Below are work function and density of states near the Fermi level of 9 films that contain rhodium. All values were calculated in SIESTA with PBE.

```
crystal      crystal structure                     film  work function (eV)  DOS within 0.2 eV of the Fermi level (states/eV per atom)
RhIrO4(100)               Cmmm                    6.4 Å               6.081                                                       0.86
Co2Rh(0001)                  –  12 Å, Rh at the surface               5.120                                                       1.10
RhIr(110)                 Pmmm                    4.4 Å               5.247                                                       1.70
PtRhO4(010)               Cmmm                    6.5 Å               6.526                                                       0.70
PtRh(10-10)               R-3m                    4.7 Å               5.241                                                       1.97
Al3Rh(110)              P4/mmm                    8.1 Å               4.303                                                       0.56
Pd2Rh(100)                C2/m                    6.7 Å               5.090                                                       2.80
Rh3Mo(0001)           P6_3/mmc                    4.4 Å               4.778                                                       1.38
RhRu(11-20)               R-3m                    5.4 Å               4.465                                                       1.61
```

These entries show no clear dependence of the work function on the density of states near the Fermi level. At 2.80 states/eV per atom, the density of states near the Fermi level of Pd2Rh(100) is the highest density of states near the Fermi level in the table. At 0.56 states/eV per atom, that of Al3Rh(110) is the lowest density of states near the Fermi level.